Crystals of space group P4mm that contain oxygen: maximum zone-centre phonon frequency without LO shift, formation energy and mean nearest-neighbour distance

We calculated maximum zone-centre phonon frequency without LO shift, formation energy and mean nearest-neighbour distance for 9 crystals of space group P4mm that contain oxygen with MACE-MPA-0, running MACE 0.3.16. The values follow.

| crystal | max. phonon at Γ, no LO shift (cm⁻¹) | formation energy (eV/atom) | mean nearest-neighbour distance (Å) |
|---|---|---|---|
| NaTi2BiO6 | 784.74 | −2.58 | 1.96 |
| Th2PIO2 | 464.34 | −2.59 | 2.63 |
| KTaBi2O6 | 637.50 | −1.97 | 2.20 |
| Ti2SnPb3O9 | 877.68 | −2.16 | 2.04 |
| KTaAlBiO6 | 752.36 | −2.49 | 2.08 |
| ZrTiGe2O6 | 846.34 | −2.33 | 2.01 |
| CaHfPb2O6 | 705.15 | −2.23 | 2.17 |
| Zr2Ge2TeO | 296.11 | −1.03 | 2.63 |
| Ti2HgO2 | 493.35 | −1.78 | 2.23 |

Mean nearest-neighbour distance and maximum zone-centre phonon frequency without LO shift tend to move in opposite directions in this table. Ti2SnPb3O9 and NaTi2BiO6 go against this tendency. The mean nearest-neighbour distance of Ti2SnPb3O9 is 2.04 Å and that of NaTi2BiO6 is 1.96 Å, but the maximum zone-centre phonon frequency without LO shift of Ti2SnPb3O9, 877.68 cm⁻¹, is higher than that of NaTi2BiO6, 784.74 cm⁻¹.